### Minimum direct gaps for a set of crystals with the cubic perovskite structure

Given below are minimum direct gaps of 11 crystals with the cubic perovskite structure, as calculated with PBE0@PBE using GPAW. The geometries used here come from an earlier relaxation with r2SCAN. No calculation was needed for the mean atomic mass, which follows directly from the formula.

| crystal | minimum direct gap (eV) | mean atomic mass (u) |
|---|---|---|
| CsPbBr3 | 3.02 | 116.0 |
| BaSnO3 | 3.66 | 60.8 |
| RbCaF3 | 9.64 | 36.5 |
| KCaF3 | 9.35 | 27.2 |
| SrZrO3 | 6.27 | 45.4 |
| CsPbI3 | 2.62 | 144.2 |
| HfGeO3 | 3.72 | 59.8 |
| SrHfO3 | 6.57 | 62.8 |
| LaAlO3 | 6.03 | 42.8 |
| CaTlF3 | 6.57 | 60.3 |
| CsCaF3 | 10.06 | 46.0 |

A tendency is seen: as the minimum direct gap rises, the mean atomic mass mostly falls. Compare SrHfO3 (minimum direct gap 6.57 eV, mean atomic mass 62.8 u) with HfGeO3 (minimum direct gap 3.72 eV, mean atomic mass 59.8 u). SrHfO3 has the larger minimum direct gap, yet the higher mean atomic mass.

One more exception concerns CaTlF3 and LaAlO3. The minimum direct gap is larger for CaTlF3 (6.57 eV) than for LaAlO3 (6.03 eV), while the mean atomic mass of CaTlF3 (60.3 u) is higher than that of LaAlO3 (42.8 u). The minimum direct gap ranges from 2.62 eV for CsPbI3 to 10.06 eV for CsCaF3. Down one group of the periodic table, with all else fixed, the minimum direct gap increases steadily: KCaF3 9.35 eV, RbCaF3 9.64 eV, CsCaF3 10.06 eV.